Crystals that contain cobalt: mean nearest-neighbour distance and Young's modulus

The table below lists the mean nearest-neighbour distance and Young's modulus of 6 crystals that contain cobalt, all calculated with EAM in LAMMPS 22 Jul 2025.

\begin{tabular}{lrrr}
\hline
crystal & structure & mean nearest-neighbour distance (Å) & Young's modulus (GPa) \\
\hline
Zr4CoAu & I422 & 2.811 & 37.5 \\
CoAg2 & CdI2 type & 2.702 & 125.7 \\
FeCo3Ni3Pd5 & P31m & 2.602 & 130.8 \\
CoPt & P4/nmm & 2.534 & 180.2 \\
FeCo3Ni3Pt & C2/m & 2.513 & 168.0 \\
Fe2Co2NiPt & P4/mmm & 2.446 & 177.9 \\
\hline
\end{tabular}

The mean nearest-neighbour distance is largest for Zr4CoAu (2.811 Å) and smallest for Fe2Co2NiPt (2.446 Å). Young's modulus and mean nearest-neighbour distance broadly run against each other here: a higher Young's modulus usually comes with a smaller mean nearest-neighbour distance. It does not hold for CoPt against FeCo3Ni3Pt: Young's modulus 180.2 GPa against 168.0 GPa, but mean nearest-neighbour distance 2.534 Å against 2.513 Å, so the mean nearest-neighbour distance of CoPt is larger.